**Point defects in crystals that contain tin: calculated change in volume per atom and distance to the site's neighbours**

For 19 point defects in crystals that contain tin, the change in volume per atom and distance to the site's neighbours were obtained from PET-OMat-S+D3(BJ) calculations in UPET and are collected in the following table.

| crystal | crystal structure | defect | change in volume (%) | mean distance to neighbours (Å) |
|---|---|---|---|---|
| SnSeS | P2/m | Te-doped, cell of 24 atoms | 1.31 | 2.891 |
| Sn3Se4S2 | P3m1 | Sb-doped, cell of 36 atoms | −0.03 | 2.746 |
| Sn4SeS7 | Pm | Bi-doped, cell of 24 atoms | 1.14 | 2.736 |
| Sn2Se3S | Pc | 12.5% Sb | −0.44 | 2.715 |
| ZrSn2SeS5 | P3m1 | As-doped, cell of 36 atoms | −0.03 | 2.712 |
| SnS2 | P6_3mc | 6.25% As | 0.64 | 2.688 |
| ZrSnSeS3 | P3m1 | Sb-doped, cell of 24 atoms | 0.26 | 2.644 |
| ZnSn2O3 | P2_1/m | Au-doped, cell of 24 atoms | −0.57 | 2.517 |
| SiGe2SnO8 | C2/m | 12.5% Cl | 19.05 | 2.480 |
| Si7Sn9 | Cm | 11.1% Ga | −2.85 | 2.468 |
| ZrSnSe2S2 | P3m1 | V-doped, cell of 24 atoms | −2.73 | 2.466 |
| MoSnS4 | P-6m2 | Cu-doped, cell of 24 atoms | −3.12 | 2.420 |
| Cu2ZnSnS4 | I-4 | Ti-doped, cell of 40 atoms | −1.10 | 2.297 |
| BaSnF4 | P4/nmm | Bi-doped, cell of 24 atoms | 0.22 | 2.270 |
| ZnSnO3 | R3c | Sb-doped, cell of 40 atoms | 0.01 | 2.032 |
| SiGeSnN4 | Pm | 12.5% C | 2.56 | 1.904 |
| Si3SnO8 | C2/m | 6.25% N | 0.67 | 1.901 |
| Zn2SiSnN4 | Pc | 25% Al | 0.55 | 1.893 |
| Mg2SiSnN4 | I-4 | Al-doped, cell of 32 atoms | 1.68 | 1.885 |

No consistent trend linking the distance to the site's neighbours to the change in volume per atom can be identified from the values listed. A mean change in volume per atom of 4.79 % is obtained for the 4 crystals that contain oxygen, and one of −0.13 % for the remaining crystals. The change in volume per atom ranges from −3.12 % for Cu-doped MoSnS4 to 19.05 % for SiGe2SnO8 with 12.5% Cl.